Densities of states near the Fermi level of crystals of space group P-3m1

Calculations with PBE in GPAW 26.7.0 gave the densities of states near the Fermi level of 12 crystals of space group P-3m1, which are collected in the table. The crystal structures had been relaxed beforehand with a different method, rev-vdW-DF2. The mean atomic mass in the table is not a result of the calculations. It follows directly from the chemical formula.

| crystal | mean atomic mass (u) | DOS within 0.2 eV of the Fermi level (states/eV per atom) |
|---|---|---|
| FeCl2 | 42.2 | 0.856 |
| Ga2Ge2S5 | 49.4 | 0.094 |
| Ti3Te2Se4 | 79.4 | 0.398 |
| HfMo2Se6 | 93.8 | 0.381 |
| Zr3Te2Se4 | 93.9 | 0.209 |
| Ti2Ge2Te5 | 97.7 | 0.714 |
| Ga2Ge2Te5 | 102.5 | 0.366 |
| Sn3Te2Se4 | 103.0 | 0.257 |
| ReSnSe4 | 103.5 | 0.445 |
| HfPtSe4 | 114.9 | 0.095 |
| HfPt2Se6 | 115.8 | 0.117 |
| PdMoTe4 | 118.8 | 0.650 |

The mean atomic mass does not follow the density of states near the Fermi level in any evident way here.